Listed below are 14 crystals of space group C2/m that contain oxygen together with their mean nearest-neighbour distance, Debye temperature and longitudinal speed of sound. Each value comes from a calculation with PBEsol in VASP.

| crystal | mean nearest-neighbour distance (Å) | elastic Debye temperature (K) | longitudinal speed of sound (km/s) |
|---|---|---|---|
| MgV2O6 | 1.74 | 410.4 | 4.9 |
| MgAs2O6 | 1.74 | 429.6 | 5.0 |
| LaY2Cu3O6 | 1.93 | 330.0 | 5.6 |
| ScIn2Cu3O6 | 1.91 | 357.9 | 5.7 |
| Ca2Nb2O7 | 1.94 | 382.7 | 6.0 |
| LiCo2AgO4 | 2.00 | 318.8 | 5.2 |
| Al2Ga2GeO8 | 1.85 | 656.2 | 7.7 |
| NaLi2Co3O6 | 1.96 | 687.2 | 7.4 |
| Li3In2CoO6 | 2.01 | 485.4 | 5.8 |
| Na3InCo2O6 | 2.05 | 554.8 | 6.5 |
| Sr2AgAuO4 | 2.16 | 286.5 | 4.3 |
| GeO2 | 1.90 | 601.6 | 7.1 |
| Na2ZnSnO4 | 2.17 | 491.2 | 5.9 |
| Nb2O5 | 1.86 | 326.5 | 5.1 |

Knowing the longitudinal speed of sound of a crystal in this table says little about its mean nearest-neighbour distance.